### Table of distance to the site's neighbours, change in volume per atom and density of states near the Fermi level: point defects in crystals that contain silver

PBE calculations in Quantum ESPRESSO 7.5 gave the distance to the site's neighbours, change in volume per atom and density of states near the Fermi level listed here for 6 point defects in crystals that contain silver.

```
crystal,crystal structure,defect,mean distance to neighbours (Å),change in volume (%),DOS within 0.4 eV of the Fermi level (states/eV per atom)
CaAg,Cmcm,"Ga-doped, cell of 24 atoms",3.112,-0.30,0.59
Ag,hcp,4.17% In,2.966,0.97,0.30
ScAg,CsCl type,"Ta-doped, cell of 32 atoms",2.931,-0.90,1.05
InCuAgPt,Pmmm,25% Au,2.896,1.58,0.36
HfGa2Ag,P4/mmm,25% Pt,2.884,-0.98,0.41
Al2CuAg,R3m,25% Au,2.822,2.40,0.32
```

Ta-doped ScAg has the highest density of states near the Fermi level in the table, 1.05 states/eV per atom, and Ag with 4.17% In the lowest, 0.30 states/eV per atom. Where the change in volume per atom is larger, the density of states near the Fermi level tends to be lower. Compare Ga-doped CaAg and HfGa2Ag with 25% Pt: the change in volume per atom is -0.30 % against -0.98 %, so larger for Ga-doped CaAg, but the density of states near the Fermi level of Ga-doped CaAg, 0.59 states/eV per atom, is higher than the 0.41 states/eV per atom of HfGa2Ag with 25% Pt.